We calculated the work function and density of states near the Fermi level for 7 films that contain nitrogen and collected the results in the table below. The method was optB88-vdW, and the program was SIESTA. As a first step, done beforehand, the crystal structures had been relaxed with r2SCAN.

| crystal | crystal structure | film | work function (eV) | DOS within 0.2 eV of the Fermi level (states/eV per atom) |
|---|---|---|---|---|
| ZrN(001) | rock salt | 11.4 Å | 2.3 | 0.349 |
| HfTi2CN2(10-10) | P-3m1 | 10.7 Å | 3.8 | 0.378 |
| HfTiCrN3(010) | Imm2 | 6.5 Å | 3.1 | 0.381 |
| ZrTi4N5(001) | Immm | 22.8 Å | 2.9 | 0.456 |
| Nb2Cr2CN(110) | P4mm | 8.6 Å | 4.2 | 0.616 |
| TaMoN(101) | P4/nmm | 5.7 Å | 4.3 | 0.759 |
| Zr3N2(0001) | R-3c | 10.4 Å | 4.2 | 0.762 |

Of all the crystals, Zr3N2(0001) had the highest density of states near the Fermi level (0.762 states/eV per atom), while ZrN(001) had the lowest (0.349 states/eV per atom). The density of states near the Fermi level and the work function tended to move together. Crystals whose density of states near the Fermi level was higher mostly had a work function that was larger.

The trend did not hold for every pair. ZrTi4N5(001) had the higher density of states near the Fermi level (0.456 states/eV per atom against 0.378 states/eV per atom), yet its work function (2.9 eV) was smaller than that of HfTi2CN2(10-10) (3.8 eV). The 3 crystals that contain titanium had a mean density of states near the Fermi level of 0.405 states/eV per atom. For the other crystals the mean was 0.621 states/eV per atom.